Sheets that contain vanadium: density of states near the Fermi level and net spin moment per atom

The table lists the density of states near the Fermi level and net spin moment per atom of 6 sheets that contain vanadium, calculated with LDA in GPAW 26.7.0. These calculations use structures previously relaxed with PBEsol.

| crystal | DOS within 0.2 eV of the Fermi level (states/eV per atom) | net moment per atom (μB) |
|---|---|---|
| VSnSe2S2 | 0.45 | 0.00 |
| VSn2S6 | 0.45 | 0.10 |
| V2SeS3 | 0.78 | 0.00 |
| V2Te3S | 0.83 | 0.19 |
| VTeSe | 0.92 | 0.15 |
| TaVAs2Br2 | 1.08 | 0.00 |

Here the net spin moment per atom says little about the density of states near the Fermi level.